In this table you will find 11 crystals of four elements. I computed their net spin moment per atom and Fermi velocity with PBE, running FLEUR MaX-R8.1. The geometries used here come from an earlier relaxation with PBEsol, which is a different method. The mean atomic mass is taken from the formula, so it is not a calculated result like the rest of the table.

| crystal | mean atomic mass (u) | net moment per atom (μB) | mean Fermi velocity (×10⁵ m/s) |
|---|---|---|---|
| FeCoNiPt (Pmmm) | 92.1 | 1.387 | 3.51 |
| FeNiPtIr (P2/m) | 125.5 | 1.028 | 3.43 |
| CrFeTeSe (P3m1) | 78.6 | 0.999 | 3.12 |
| CdFeSO (R3m) | 54.1 | 0.936 | 1.84 |
| CrCuTeSe (P3m1) | 80.5 | 0.759 | 3.27 |
| FeNiSbBr (P3m1) | 79.1 | 0.493 | 1.77 |
| NbFeCoSi (F-43m) | 58.9 | 0.492 | 2.63 |
| InCoNiCu (F-43m) | 74.0 | 0.314 | 2.14 |
| KTiPBr (R3m) | 49.5 | 0.250 | 0.94 |
| KTiPCl (R3m) | 38.3 | 0.250 | 0.98 |
| ZnNiAuRh (F-43m) | 106.0 | 0.168 | 1.87 |

On the whole, crystals with a larger net spin moment per atom also have a higher Fermi velocity, though the rule is not strict. Compare CdFeSO and NbFeCoSi. The net spin moment per atom is 0.936 μB for CdFeSO and 0.492 μB for NbFeCoSi, the Fermi velocity 1.84 ×10⁵ m/s and 2.63 ×10⁵ m/s. Here the crystal with the larger net spin moment per atom has the lower Fermi velocity, contrary to the trend. Likewise, FeNiSbBr has a larger net spin moment per atom than InCoNiCu, at 0.493 μB compared with 0.314 μB, while its Fermi velocity, 1.77 ×10⁵ m/s, is lower than that of InCoNiCu, which is 2.14 ×10⁵ m/s. At one end of the range in net spin moment per atom stands FeCoNiPt with 1.387 μB, at the other ZnNiAuRh with 0.168 μB. The mean net spin moment per atom is 0.889 μB for the 6 crystals that contain iron and 0.348 μB for all others.